### Band gap and shear modulus in crystals of space group P3m1

Calculated with PBE in GPAW: band gap and shear modulus of 11 crystals of space group P3m1.

\begin{tabular}{lrr}
\hline
crystal & band gap (eV) & shear modulus (GPa) \\
\hline
MgCd3S4 & 1.445 & 17.85 \\
ZnHgSe2 & 0.000 & 17.91 \\
MgCd3Se4 & 0.879 & 15.07 \\
YAlO3 & 2.615 & 42.08 \\
ZnCd2Se3 & 0.557 & 17.77 \\
SrAlCdSi2 & 0.000 & 24.26 \\
TaNbC & 0.000 & 127.64 \\
LiGaSeS & 0.860 & 23.45 \\
LiCuCl2 & 1.428 & 9.27 \\
AlCuNCl & 1.953 & 39.73 \\
SiGe3Sn2 & 0.000 & 33.65 \\
\hline
\end{tabular}

In this table, band gap and shear modulus show no clear relation.

These results say nothing about whether each crystal can be made. A few exist only on paper.